**Density and volume per atom calculated for crystals of three elements**

We calculated the density and volume per atom of 8 crystals of three elements with rev-vdW-DF2 in CP2K. The table gives the values. The mean atomic mass was taken from the chemical formula and was not calculated.

| crystal | density (g/cm³) | mean atomic mass (u) | volume per atom (Å³) |
|---|---|---|---|
| TiSi2C3 (Imm2) | 3.41 | 23.3 | 11.37 |
| HfSiC2 (P3m1) | 7.28 | 57.6 | 13.14 |
| Cd2SnO4 (Imma) | 6.58 | 58.2 | 14.69 |
| TiSi2O6 (C222) | 2.34 | 22.2 | 15.77 |
| InPt2As (Pmn2_1) | 13.03 | 145.0 | 18.48 |
| Lu4Se3S (Pm-3m) | 9.44 | 121.1 | 21.30 |
| SrMg2Sb2 (P-3m1) | 4.07 | 76.0 | 30.97 |
| Hg2TeS (R3m) | 7.34 | 140.2 | 31.71 |

The volume per atom ranged from 11.37 Å³ for TiSi2C3 to 31.71 Å³ for Hg2TeS, so these two crystals had the smallest and the largest volume per atom in the set. Crystals with a higher mean atomic mass mostly had a larger volume per atom as well. HfSiC2 did not follow this tendency. Its mean atomic mass was higher than that of TiSi2O6 (57.6 u against 22.2 u), yet its volume per atom was smaller, at 13.14 Å³ against 15.77 Å³. The 3 crystals that contain silicon had a mean volume per atom of 13.43 Å³, against 23.43 Å³ for the remaining crystals.